Formation energy and volume per atom of crystals that contain samarium

Below you'll find 9 crystals that contain samarium with their formation energy and volume per atom. These are calculated values. The method was PBE, run in VASP. The mean atomic mass is not a result of the calculations. It follows from the formula.

```
crystal      structure  mean atomic mass (u)  formation energy (eV/atom)  volume per atom (Å³)
Sm7V6Al7         P-3m1                  77.4                      −0.094                  21.3
SmTb4Mn2Bi      I4/mcm                 138.1                      −0.138                  26.7
SmY2Fe2Co7        R-3m                  71.0                      −0.153                  14.9
SmGa8Fe4        I4/mmm                  71.7                      −0.278                  15.0
Sm4Al3Co4Sn     P6_3mc                  86.4                      −0.317                  19.7
SmEr4Ni2Bi      I4/mcm                 143.2                      −0.447                  24.7
SmNiGe3           Cmmm                  85.4                      −0.596                  18.7
Sm2Fe3As4         Ibam                  85.3                      −0.708                  17.6
Sm3MnAs2          Pnma                 109.3                      −0.855                  23.6
```

For volume per atom, SmTb4Mn2Bi is at the top with 26.7 Å³. SmY2Fe2Co7 is at the bottom with 14.9 Å³. Crystals with a higher mean atomic mass mostly have a larger volume per atom as well. It is a tendency, not a strict rule. SmNiGe3 and Sm7V6Al7 go against this. SmNiGe3 has the higher mean atomic mass, 85.4 u against 77.4 u. Yet its volume per atom is smaller, 18.7 Å³ against 21.3 Å³. Split the table by whether the crystals contain iron. The 3 that do average 15.8 Å³ in volume per atom, the others 22.4 Å³.

Keep in mind that PBE usually overestimates volumes slightly. That makes the densities slightly too low.